Results for films that contain hafnium: surface energy, ionisation energy and electron affinity

For 10 films that contain hafnium, the surface energy, ionisation energy and electron affinity given here were obtained from calculations with PBE, performed in GPAW.

| crystal | crystal structure | film | surface energy (J/m²) | ionisation energy (eV) | electron affinity (eV) |
|---|---|---|---|---|---|
| BaHfO2(11-20) | R3m | 5.6 Å | 0.084 | 2.221 | 2.11 |
| Ba2HfO4(001) | I4/mmm | 20.4 Å | 0.491 | 3.687 | 0.94 |
| HfSiC2(11-20) | P6_3mc | 8.3 Å | 1.216 | 3.811 | 2.73 |
| HfTi2Si3C6(010) | Cm | 14.5 Å | 1.688 | 4.187 | 3.67 |
| HfSiO4(001) | P2_1/c | 7.5 Å | 1.072 | 5.774 | 2.59 |
| ZrHfSe4(010) | P2_1/m | 4.0 Å | 0.254 | 5.975 | 4.42 |
| HfTiS4(010) | Pc | 12.4 Å | 0.737 | 6.185 | 5.19 |
| HfO2(001) | P2_1/c | 13.2 Å | 1.470 | 7.060 | 3.26 |
| HfTiO4(110) | I4_1/amd | 4.8 Å | 0.887 | 7.553 | 4.44 |
| HfGeO4(100) | Cmmm | 9.8 Å | 0.935 | 7.699 | 7.15 |

Among the crystals in the table, HfTi2Si3C6(010) has the highest surface energy, at 1.688 J/m², and BaHfO2(11-20) has the lowest surface energy, at 0.084 J/m². In the present set, the ionisation energy offers no clear indication of the surface energy.